Change in volume per atom and density of states near the Fermi level for point defects in crystals that contain platinum

This section collects change in volume per atom and density of states near the Fermi level for 8 point defects in crystals that contain platinum. All values are my own PBEsol results from GPAW.

```
crystal	crystal structure	defect	change in volume (%)	DOS within 0.4 eV of the Fermi level (states/eV per atom)
PtRu2	R32	Pd-doped, cell of 24 atoms	0.5	1.2
Ag2Pt3	C2/m	25% Cd	1.1	0.7
Zr2ZnPt	P4mm	12.5% Al	0.4	0.6
PtBi	NiAs type	25% Sn	-2.7	0.4
Cu3Pt	Cu3Au type	Ag-doped, cell of 32 atoms	1.3	0.4
Al4Ni3Pt	R3	25% Ga	0.4	0.3
PdPtTeS	Pmm2	12.5% Bi	1.3	0.2
Hg4Pt	Im-3m	25% Mg	-2.5	0.2
```

In this set, knowing the change in volume per atom of a crystal tells little about its density of states near the Fermi level.